For 10 crystals that contain oxygen, the table gives maximum atomic spin moments as calculated with PBE in GPAW 26.7.0. All structures come from an earlier relaxation with PBEsol, a different method. The mean atomic mass is not a result of the calculations but follows directly from the formula.

| crystal | max. spin moment of an atom (μB) | mean atomic mass (u) |
|---|---|---|
| MoPO5 (P4/n) | 0.82 | 30 |
| NiO (R-3m) | 1.37 | 37 |
| Sr2IrSnO6 (P4/mmm) | 0.23 | 58 |
| Sr2NbRuO6 (I4/m) | 0.72 | 47 |
| Li2MnO2F (Cc) | 3.57 | 20 |
| BiFeO3 (R3c) | 3.64 | 63 |
| CaV4O8 (R-3m) | 1.22 | 29 |
| Sr2CaFeO4 (Pmmm) | 2.86 | 42 |
| TiRuPb2O6 (I4/m) | 1.35 | 66 |
| Nb2VMoO8 (Pm) | 1.40 | 38 |

The maximum atomic spin moment does not follow the mean atomic mass in any clear way across these crystals. At the top of the range, BiFeO3 reaches a maximum atomic spin moment of 3.64 μB. At the bottom stands Sr2IrSnO6 with 0.23 μB.